**Table of density, bulk modulus and mean nearest-neighbour distance for crystals of three elements**

For each of 10 crystals of three elements, the file records the density, bulk modulus and mean nearest-neighbour distance as calculated with PET-OMAD-S using UPET.

```
crystal                    density (g/cm³)  bulk modulus (GPa)  mean nearest-neighbour distance (Å)
CsGeI3 (cubic perovskite)            4.909               18.88                                3.157
ZrTaSi4 (F222)                       7.011              149.46                                2.595
HfInPd2 (Heusler)                   12.212              150.54                                2.817
ScCdGe (P6_3mc)                      6.649               80.28                                2.754
Cd3HgS4 (Cm)                         5.556               59.87                                2.525
HfNb2C3 (C2/m)                       9.739              260.64                                2.231
NaLiSe (P4/nmm)                      3.055               31.38                                2.688
In3SbP2 (C222_1)                     5.198               54.62                                2.595
CdSnP2 (R3m)                         4.818               59.08                                2.498
LiGa2Ir (Heusler)                   10.348              127.73                                2.603
```

HfNb2C3 has the highest bulk modulus of all entries, at 260.64 GPa. At the other end is CsGeI3, with 18.88 GPa. In most cases, the entries with a higher bulk modulus are also those with a higher density. One counter-example is ZrTaSi4, whose bulk modulus of 149.46 GPa is higher than the 127.73 GPa of LiGa2Ir. Even so, its density is lower, at 7.011 g/cm³ compared with 10.348 g/cm³. ZrTaSi4 and HfInPd2 have nearly the same bulk modulus (149.46 GPa and 150.54 GPa) but clearly different values of density (7.011 g/cm³ and 12.212 g/cm³).